## Band gap and mean nearest-neighbour distance for a set of films with (010) faces that contain oxygen

The table lists the band gap and mean nearest-neighbour distance of 13 films with (010) faces that contain oxygen, calculated with PBE in VASP.

```
crystal          crystal structure                    film  band gap (eV)  mean nearest-neighbour distance (Å)
Ta2S2O3(010)                     –  13 Å, S at the surface            0.0                               2.0574
LaTaO4(010)                 Cmc2_1                  22.5 Å            3.3                               2.0366
ZrO2(010)                        –  8 Å, Zr at the surface            2.0                               2.0294
Nb3W3S2O10(010)                  –  11 Å, S at the surface            0.0                               2.0264
ZrHfO4(010)                     Pc                  10.6 Å            4.0                               2.0213
HfWO4(010)                    Cmmm                  14.0 Å            0.0                               2.0116
PtRhO4(010)                   Cmmm                  12.9 Å            0.0                               1.9813
Li2ZrO3(010)                  C2/c                   9.1 Å            3.1                               1.9391
HfTiO4(010)                 P2_1/m                   3.6 Å            3.8                               1.8748
AlGaCu2O4(010)                C2/m                   7.4 Å            0.8                               1.8650
GeSnO4(010)                 P2_1/c                   5.0 Å            1.3                               1.8597
NbVO5(010)                      Cm                   7.5 Å            2.0                               1.7388
Si4SeO7(010)                     –  9 Å, Se at the surface            0.7                               1.6427
```

Of these, Ta2S2O3(010) has the largest mean nearest-neighbour distance (2.0574 Å) and Si4SeO7(010) the smallest mean nearest-neighbour distance (1.6427 Å). Here the mean nearest-neighbour distance does not follow the band gap in any clear pattern.